# Table of minimum direct gap and density for crystals that contain iodine

The table below lists the minimum direct gap and density of 13 crystals that contain iodine, all calculated with optB88-vdW in SIESTA.

```
crystal    structure  minimum direct gap (eV)  density (g/cm³)
BiI             C2/m                      0.6              6.7
LuScI2O2        P4mm                      2.6              6.3
Bi2Te2ICl       P3m1                      1.0              6.3
LaIO          P4/nmm                      3.2              5.9
YIO           P4/nmm                      3.6              5.4
ZrTiI2N2        Pmm2                      0.4              5.1
Sr2IN           R-3m                      2.1              4.9
YTaIBr7           P1                      1.2              4.8
Sc2Te2ICl       P3m1                      1.4              4.5
GeICl           Pnma                      2.4              4.4
MgI2       CdI2 type                      3.6              4.4
CsGeI2Cl        Pmm2                      0.8              4.3
Ca3SnI8         P3m1                      2.4              4.3
```

Averaged over the 3 crystals that contain oxygen, the density is 5.9 g/cm³. Averaged over all the others, it is 5.0 g/cm³. Sorting the crystals by density does not bring any clear order to their minimum direct gaps.

These calculations say nothing about whether each crystal can be made in practice. Some of them exist only on paper.